Listed here are 7 crystals of the WC type together with their degree of spin polarisation near the Fermi level, lattice parameter a, Fermi velocity and maximum atomic spin moment, each obtained from a PBE calculation in GPAW.

| crystal | degree of spin polarisation (%) | a (Å) | mean Fermi velocity (×10⁵ m/s) | max. spin moment of an atom (μB) |
|---|---|---|---|---|
| TiN | 38.14 | 2.9040 | 2.8 | 0.3 |
| NiAu | 67.66 | 2.8037 | 2.5 | 0.4 |
| VC | 6.94 | 2.8461 | 2.8 | 0.6 |
| HfV | 53.29 | 3.1054 | 2.2 | 1.1 |
| CoPd | 73.96 | 2.6969 | 3.3 | 2.0 |
| FePt | 55.38 | 2.7298 | 3.7 | 2.9 |
| FePd | 71.04 | 2.7253 | 3.2 | 2.9 |

- In general, the lattice parameter a tends to be smaller where the degree of spin polarisation near the Fermi level is higher, though not in every case.
- Not every pair follows the pattern. For HfV and VC, the degrees of spin polarisation near the Fermi level are 53.29 % and 6.94 %, so HfV has the higher degree of spin polarisation near the Fermi level, yet the lattice parameters a are 3.1054 Å and 2.8461 Å, and the lattice parameter a of HfV is the larger one.
- At 3.1054 Å, the lattice parameter a of HfV is the largest listed here. The smallest value, 2.6969 Å, is that of CoPd.